We calculated the degree of spin polarisation near the Fermi level, density of states near the Fermi level and maximum atomic spin moment of 16 crystals that contain cobalt with PBE. The runs were done in GPAW 26.7.0. The table shows the results. The geometries used here were relaxed with another method, PBEsol. The column for mean atomic mass follows directly from each formula.

```
crystal	structure	mean atomic mass (u)	degree of spin polarisation (%)	DOS within 0.2 eV of the Fermi level (states/eV per atom)	max. spin moment of an atom (μB)
Co2Ru2Si3Ge	Pm	60	1.4	0.6	0.510
CoNiRu	I4mm	73	3.9	1.4	0.930
Co3PtSiS2	R-3m	66	6.0	0.7	0.686
CoNiPtRu	Pmmm	103	7.6	1.5	1.405
Co2NiRu	Cmmm	69	17.8	1.4	1.325
GaInCo6N2	P4/mmm	57	21.9	0.7	0.785
CoCuAgSn	F-43m	87	34.3	0.7	0.677
CoNiB	Ima2	43	35.9	1.0	0.434
Fe6CoNi	Amm2	57	40.5	0.9	2.584
Fe3CoPt3	Cm	116	50.2	0.9	2.781
Co3NiSn2	Amm2	79	54.9	1.2	0.989
CoCuPd	P-3m1	76	61.5	0.9	1.769
CoCu3	Pmmm	62	62.3	0.8	1.461
CoCu	NiAs type	61	65.1	1.0	1.570
FeCoAu	Pmm2	104	65.7	0.9	2.799
Ti2MnCoO6	R3	31	97.0	0.4	3.642
```

The maximum atomic spin moment and the degree of spin polarisation near the Fermi level tend to rise together. A larger maximum atomic spin moment mostly goes with a higher degree of spin polarisation near the Fermi level. The tendency does not hold for CoNiRu and CoNiB. The maximum atomic spin moment of CoNiRu is larger (0.930 μB, against 0.434 μB for CoNiB). Its degree of spin polarisation near the Fermi level is lower (3.9 %, against 35.9 %). Among the crystals, 4 contain ruthenium. On average, their degree of spin polarisation near the Fermi level is 7.7 %. The remaining crystals average 49.6 %. The largest value of the degree of spin polarisation near the Fermi level is 97.0 %, for Ti2MnCoO6. The smallest is 1.4 %, for Co2Ru2Si3Ge.